**Results for crystals that contain nickel: density of states near the Fermi level and net spin moment per atom**

The table below lists 15 crystals that contain nickel with their density of states near the Fermi level and net spin moment per atom. All values were calculated with optB88-vdW in VASP 6.6.1. Before these calculations, all structures were relaxed with PBE.

```
crystal	structure	DOS within 0.2 eV of the Fermi level (states/eV per atom)	net moment per atom (μB)
Fe5Ni	Cmmm	1.0	2.259
FeNi	CsCl type	1.6	1.706
FeNi	P4/mmm	0.7	1.595
Fe2NiPt	P2/m	0.9	1.579
MnCoNi2	F-43m	1.6	1.506
Fe2NiAu	P2/m	0.9	1.491
FeCoNi2	F-43m	1.2	1.365
Fe2Ni5	Immm	1.1	1.188
CoNi2Ru	F-43m	1.6	0.934
Co3Ni4Cu	P2/m	1.3	0.886
FeNi6Pt	P4/mmm	1.3	0.829
Ni5Pd2	Immm	1.7	0.567
FeNiH4	Cmmm	0.6	0.382
FeNiCl4	Cmmm	0.8	0.379
Fe3NiB4	Pm	0.6	0.302
```

There is no clear connection between the density of states near the Fermi level and the net spin moment per atom of these crystals. The net spin moment per atom is largest for Fe5Ni (2.259 μB) and smallest for Fe3NiB4 (0.302 μB).